For 9 crystals that contain yttrium, we calculated minimum direct gaps with WC in Quantum ESPRESSO 7.5. The results are in the table. The relaxed structures come from r2SCAN. The mean atomic mass was not computed. It is taken from each formula. Calculations like these cannot tell whether each crystal can be made. Some of them exist only on paper.

<table>
<tr><th>crystal</th><th>structure</th><th>minimum direct gap (eV)</th><th>mean atomic mass (u)</th></tr>
<tr><td>YScSi2O7</td><td>C2</td><td>4.891</td><td>27.5</td></tr>
<tr><td>YSc2AlO6</td><td>P-6m2</td><td>3.442</td><td>30.2</td></tr>
<tr><td>YScO3</td><td>R-3c</td><td>3.755</td><td>36.4</td></tr>
<tr><td>La2YAl3O9</td><td>P-3m1</td><td>3.418</td><td>39.4</td></tr>
<tr><td>LaYSc2O6</td><td>P4/mmm</td><td>2.535</td><td>41.4</td></tr>
<tr><td>YCuO2</td><td>P6_3/mmc</td><td>2.719</td><td>46.1</td></tr>
<tr><td>Y2ScInN4</td><td>P4mm</td><td>0.381</td><td>49.2</td></tr>
<tr><td>Y6ScInN8</td><td>P2/m</td><td>0.437</td><td>50.3</td></tr>
<tr><td>Y2CuPSe2</td><td>I-4m2</td><td>1.188</td><td>71.7</td></tr>
</table>

A larger minimum direct gap tends to go with a lower mean atomic mass. Compare Y2CuPSe2 and Y2ScInN4. Y2CuPSe2 has a larger minimum direct gap (1.188 eV, against 0.381 eV for Y2ScInN4), but a higher mean atomic mass (71.7 u, against 49.2 u). The minimum direct gap is largest for YScSi2O7, with 4.891 eV, and smallest for Y2ScInN4, with 0.381 eV. The mean minimum direct gap is 3.460 eV for the 6 crystals that contain oxygen and 0.669 eV for the rest.